The minimum direct gap, effective hole mass and density shown in the table for 8 crystals that contain boron are not measured but computed, using PBEsol as implemented in the unnamed code.

| crystal | minimum direct gap (eV) | hole mass (mₑ) | density (g/cm³) |
|---|---|---|---|
| AuBS2 (I-42d) | 1.647 | 0.594 | 7.23 |
| YGa2BN4 (Cm) | 1.507 | 1.408 | 5.41 |
| LiAgB2Se4 (I-4) | 2.001 | 0.797 | 5.21 |
| Al2GaInBN5 (R3m) | 1.086 | 0.648 | 4.96 |
| GaCu2BS4 (I-42m) | 0.666 | 0.377 | 4.38 |
| Sc4InBN6 (P3m1) | 0.990 | 0.628 | 4.10 |
| AlB5As2P4 (Cm) | 1.332 | 0.251 | 3.62 |
| AlBN2 (P3m1) | 4.240 | 1.052 | 3.35 |

No clear trend emerges when the effective hole mass is set against the density for the crystals listed here. If we separate out the 3 crystals that contain aluminium, their mean density is 3.98 g/cm³, while the others average 5.27 g/cm³. AuBS2 stands out with a density of 7.23 g/cm³, the highest in the table, while the density of AlBN2, at 3.35 g/cm³, is the lowest.